For 9 crystals that contain tungsten, the table gives the minimum direct gaps as calculated with r2SCAN in VASP. The crystal structures used here are relaxed beforehand with r2SCAN+D3(BJ). The column for mean atomic mass comes from the formula alone.

```
crystal,minimum direct gap (eV),mean atomic mass (u)
WMo3Se4S4 (R3m),1.604,76.3
WMoS4 (P-6m2),1.599,68.0
W2Se3S (Cm),1.568,106.1
WMoSe2S2 (P3m1),1.476,83.6
WMoSe4 (C2/m),1.445,99.3
W4TeSe6S (Cm),1.408,114.1
W2TeSe3 (P3m1),1.162,122.0
W2SeS3 (P-6m2),1.129,90.5
W4TeSe4S3 (P3m1),0.805,106.3
```

Of all crystals in the table, WMo3Se4S4 has the largest minimum direct gap (1.604 eV) and W4TeSe4S3 the smallest (0.805 eV). In most cases, a higher mean atomic mass goes together with a smaller minimum direct gap. Compare W2Se3S with W2SeS3: W2Se3S has the higher mean atomic mass, 106.1 u against 90.5 u, while its minimum direct gap of 1.568 eV is larger than the 1.129 eV of W2SeS3. W2TeSe3 and W4TeSe4S3 likewise go against it. With 122.0 u, W2TeSe3 has a higher mean atomic mass than W4TeSe4S3 with 106.3 u, yet the minimum direct gap of W2TeSe3 (1.162 eV) is larger than that of W4TeSe4S3 (0.805 eV). The mean atomic mass of W2Se3S (106.1 u) is close to that of W4TeSe4S3 (106.3 u), while their minimum direct gaps differ clearly: 1.568 eV against 0.805 eV. The calculations do not establish that each crystal can be made, and a few of them exist only on paper.